Calculations with MACE-MPA-0+D3(BJ) in MACE provide the minimum optical phonon frequency and volume per atom of 12 crystals of space group R3c, which are given in the table below.

```
crystal,min. optical phonon at Γ (cm⁻¹),volume per atom (Å³)
ScInO3,139.78,12.395
ScBiO3,77.79,13.850
NaNbS3,55.61,21.314
ZrZnO3,76.72,11.974
NaTaS3,46.84,20.945
NaNbSe3,28.52,23.966
LiNbS3,50.33,18.368
NaNbO3,100.05,12.255
NaTaSe3,-34.07,23.633
GaInO3,130.43,11.215
NaBiO3,120.25,13.422
YScO3,164.57,12.935
```

As the minimum optical phonon frequency increases, the volume per atom mostly decreases. Compare NaBiO3 with ZrZnO3. The minimum optical phonon frequency is higher for NaBiO3 (120.25 cm⁻¹, against 76.72 cm⁻¹), while the volume per atom of NaBiO3 is larger (13.422 Å³, against 11.974 Å³).

In the table of phonon frequencies, a negative value denotes an imaginary frequency. Its presence means that the structure is not stable in this form.